For 6 crystals with the rock-salt structure that contain arsenic, the elastic constant C11, elastic constant C12 and lattice parameter a were calculated with PBEsol in the unnamed plane-wave code, and the results are collected below.

```
crystal	C11 (GPa)	C12 (GPa)	a (Å)
TiAs	309.0	38	5.1209
InAs	152.4	32	5.6502
ScAs	214.9	32	5.4105
LaAs	169.1	22	6.1101
YAs	200.2	24	5.7486
GdAs	193.7	20	5.8026
```

At 6.1101 Å, the lattice parameter a of LaAs is the largest in the table. At the other end stands TiAs, whose lattice parameter a of 5.1209 Å is the smallest. The elastic constant C12 and the lattice parameter a largely run against each other: a higher elastic constant C12 usually comes with a smaller lattice parameter a. One exception is LaAs, which has a higher elastic constant C12 than GdAs (22 GPa against 20 GPa) but a larger lattice parameter a (6.1101 Å against 5.8026 Å).